Calculations with PBE in VASP 6.6.1 gave the net spin moment per atom, formation energy and volume per atom for 11 crystals that contain iron, which are tabulated below.

```
crystal      structure  net moment per atom (μB)  formation energy (eV/atom)  volume per atom (Å³)
HfAlFe            Amm2                     0.409                      −0.424                 15.52
Ba2Fe3As4         Ibam                     0.000                      −0.595                 23.13
NbFeSi            Pnma                     0.000                      −0.613                 13.58
Fe3Ni2          P4/mmm                     1.788                      −0.030                 11.39
Nb9Fe4Ge        I4/mcm                     0.353                      −0.144                 15.99
Hf8TiFe11         I4/m                     0.258                      −0.263                 14.77
MnFeNi2Ge2       P-6m2                     0.885                      −0.198                 12.46
La2Fe4Si3Sb       P4mm                     0.000                      −0.540                 17.32
Lu3FeB7           Cmcm                     0.000                      −0.686                 10.66
Ba2FeAs2          Ibam                     0.000                      −0.791                 30.05
K4FeBi2         C222_1                     0.464                      −0.057                 41.72
```

Crystals with a larger net spin moment per atom mostly showed a higher formation energy as well. The tendency did not hold for HfAlFe compared with Nb9Fe4Ge: with a larger net spin moment per atom (0.409 μB against 0.353 μB), HfAlFe had a lower formation energy, −0.424 eV/atom against −0.144 eV/atom.